**Density of states at the Fermi level, lattice parameter c and maximum zone-centre phonon frequency without LO shift for crystals of the NiAs type**

The unnamed code was used with PBE to calculate the density of states at the Fermi level, lattice parameter c and maximum zone-centre phonon frequency without LO shift of the 7 crystals of the NiAs type tabulated below. Please note that the mean atomic mass is fixed by the formula alone and is not one of the calculated quantities.

```
crystal  DOS at the Fermi level (states/eV per atom)   c (Å)  max. phonon at Γ, no LO shift (cm⁻¹)  mean atomic mass (u)
CoSn                                           0.713  4.9126                                   210                 88.82
CuSn                                           0.328  5.0632                                   219                 91.13
CoTe                                           0.854  5.2990                                   221                 93.27
RhSn                                           0.361  5.7758                                   196                110.81
RhPb                                           0.383  5.8287                                   169                155.06
PtSn                                           0.385  5.5114                                   178                156.90
AuSn                                           0.329  5.6596                                   145                157.84
```

- The highest maximum zone-centre phonon frequency without LO shift in the table belongs to CoTe (221 cm⁻¹), and the lowest to AuSn (145 cm⁻¹).
- There is a broad tendency for a higher maximum zone-centre phonon frequency without LO shift to go with a lower mean atomic mass.
- CoTe and CoSn go against this tendency. The maximum zone-centre phonon frequency without LO shift of CoTe is higher (221 cm⁻¹ compared with 210 cm⁻¹), but its mean atomic mass, at 93.27 u, is higher than the 88.82 u of CoSn.